For 9 crystals that contain rhenium, the mean nearest-neighbour distance and density of states near the Fermi level were calculated with PBE in VASP 6.6.1 and collected in the table below.

| crystal | structure | mean nearest-neighbour distance (Å) | DOS within 0.2 eV of the Fermi level (states/eV per atom) |
|---|---|---|---|
| YFe2ReSi2 | Cmmm | 2.497 | 0.862 |
| ReB4 | Immm | 1.844 | 0.209 |
| YReSi | P4/nmm | 2.677 | 0.853 |
| Re3B | Cmcm | 2.236 | 0.573 |
| ReBC | P6_3mc | 1.881 | 0.251 |
| VRe3P4 | Pmm2 | 2.401 | 0.407 |
| VPtIrRe | Pmm2 | 2.699 | 0.573 |
| Re2C | P6_3/mmc | 2.168 | 0.237 |
| Ba2HfReO6 | P4/mmm | 2.227 | 0.267 |

Of all entries, VPtIrRe had the largest mean nearest-neighbour distance, at 2.699 Å, and ReB4 the smallest, at 1.844 Å. A higher density of states near the Fermi level tended to go with a larger mean nearest-neighbour distance in this table. YFe2ReSi2 and VPtIrRe did not fit this. The density of states near the Fermi level of YFe2ReSi2 was higher (0.862 states/eV per atom against 0.573 states/eV per atom), but its mean nearest-neighbour distance, 2.497 Å, was smaller than the 2.699 Å of VPtIrRe.

Calculations of this kind do not show whether a crystal can be made, and some of the crystals here exist only on paper.